For 12 crystals of two elements we calculated the volume per atom and density with r2SCAN+rVV10, using VASP. The results are collected in the table below.

\begin{tabular}{lrrr}
\hline
crystal & structure & volume per atom (Å³) & density (g/cm³) \\
\hline
AlN & P-6m2 & 11.81 & 2.88 \\
TiCu & CsCl type & 14.29 & 6.47 \\
HfZn3 & Cu3Au type & 15.76 & 9.87 \\
Ta3Ru & Cmcm & 16.67 & 16.03 \\
SnO & Pbcm & 17.69 & 6.32 \\
NiSe2 & P6\_3/mmc & 19.04 & 6.30 \\
TaS2 & P6\_3/mmc & 19.42 & 6.98 \\
MgCd & CsCl type & 20.55 & 5.52 \\
Na2S & antifluorite & 22.80 & 1.89 \\
InSb & P4/mmm & 28.39 & 6.92 \\
GeSn3 & P-4m2 & 31.68 & 5.62 \\
SnTe & rock salt & 31.72 & 6.45 \\
\hline
\end{tabular}

The density and the volume per atom of these crystals do not follow each other in any clear way. The rule to keep in mind: density = mean atomic mass / volume per atom. Take the mass in u and the volume in Å³, then multiply by 1.6605 to obtain g/cm³. The highest density in the table belongs to Ta3Ru, and the lowest density belongs to Na2S. MgCd and GeSn3 are close in density, at 5.52 g/cm³ and 5.62 g/cm³, while their volume per atom differs noticeably: 20.55 Å³ for MgCd, 31.68 Å³ for GeSn3.